**Computed band gaps for crystals that contain sodium**

The following 8 crystals that contain sodium are shown with band gaps. The calculations used PBEsol and were run in VASP. The structures were relaxed with r2SCAN before these calculations. The mean atomic mass comes from the chemical formula, not from the calculations.

| crystal | structure | band gap (eV) | mean atomic mass (u) |
|---|---|---|---|
| NaBF4 | Cmcm | 8.18 | 18 |
| Na2LiRh3O6 | C2/m | 1.22 | 38 |
| NaAgGeS3 | P2_1 | 1.42 | 50 |
| NaCu4Sb2 | R-3m | 0.00 | 74 |
| NaPd4Sb2 | R-3m | 0.00 | 99 |
| NaAuTe4 | P2/c | 0.42 | 122 |
| NaPt4Sb2 | R-3m | 0.00 | 150 |
| NaAu4Sb2 | R-3m | 0.00 | 151 |

The table can be split by whether the crystals contain antimony. The 4 that do have a mean band gap of 0.00 eV. The others have a mean of 2.81 eV. Where the mean atomic mass is higher, the band gap is mostly smaller. An exception is NaAuTe4. It has a higher mean atomic mass than NaCu4Sb2 (122 u and 74 u), yet a larger band gap (0.42 eV and 0.00 eV).